# Films with (110) faces: calculated ionisation energy, electron affinity and minimum direct gap

The table below lists the ionisation energy, electron affinity and minimum direct gap of 12 films with (110) faces, all calculated with PBE in CP2K. The crystal structures had been relaxed beforehand with r2SCAN.

```json
[
  {"crystal": "SiO2(110)", "crystal structure": "I-42d", "film": "10.6 Å", "ionisation energy (eV)": 8.2, "electron affinity (eV)": 4.0, "minimum direct gap (eV)": 4.2},
  {"crystal": "LuPO4(110)", "crystal structure": "I4_1/amd", "film": "7.2 Å", "ionisation energy (eV)": 7.4, "electron affinity (eV)": 2.9, "minimum direct gap (eV)": 4.5},
  {"crystal": "LiF(110)", "crystal structure": "rock salt", "film": "10.1 Å", "ionisation energy (eV)": 7.1, "electron affinity (eV)": 1.0, "minimum direct gap (eV)": 6.2},
  {"crystal": "AgGaS2(110)", "crystal structure": "I-42d", "film": "4.1 Å", "ionisation energy (eV)": 6.3, "electron affinity (eV)": 3.8, "minimum direct gap (eV)": 2.8},
  {"crystal": "InAgS2(110)", "crystal structure": "I-42d", "film": "6.3 Å", "ionisation energy (eV)": 5.8, "electron affinity (eV)": 4.3, "minimum direct gap (eV)": 1.6},
  {"crystal": "InAgSe2(110)", "crystal structure": "I-42d", "film": "6.4 Å", "ionisation energy (eV)": 5.7, "electron affinity (eV)": 4.2, "minimum direct gap (eV)": 1.5},
  {"crystal": "GaCuS2(110)", "crystal structure": "I-42d", "film": "5.6 Å", "ionisation energy (eV)": 5.5, "electron affinity (eV)": 4.4, "minimum direct gap (eV)": 1.4},
  {"crystal": "Al7As5P2(110)", "crystal structure": "–", "film": "14 Å, P at the surface", "ionisation energy (eV)": 5.4, "electron affinity (eV)": 4.6, "minimum direct gap (eV)": 1.4},
  {"crystal": "RbBr(110)", "crystal structure": "rock salt", "film": "7.4 Å", "ionisation energy (eV)": 5.2, "electron affinity (eV)": 1.8, "minimum direct gap (eV)": 3.5},
  {"crystal": "Ge(110)", "crystal structure": "diamond", "film": "10.2 Å, H-capped", "ionisation energy (eV)": 4.4, "electron affinity (eV)": 3.6, "minimum direct gap (eV)": 1.1},
  {"crystal": "ZrCoBi(110)", "crystal structure": "half-Heusler", "film": "8.8 Å", "ionisation energy (eV)": 4.0, "electron affinity (eV)": 3.8, "minimum direct gap (eV)": 0.3},
  {"crystal": "LaSO(110)", "crystal structure": "Cmce", "film": "13.4 Å", "ionisation energy (eV)": 3.4, "electron affinity (eV)": 1.7, "minimum direct gap (eV)": 1.8}
]
```

The largest minimum direct gap in the table was found for LiF(110) (6.2 eV), the smallest minimum direct gap for ZrCoBi(110) (0.3 eV). Across the table, the minimum direct gap was generally larger for crystals whose ionisation energy was higher. GaCuS2(110) did not follow this tendency. Its ionisation energy was higher than that of LaSO(110) (5.5 eV against 3.4 eV), yet its minimum direct gap was smaller, at 1.4 eV against 1.8 eV.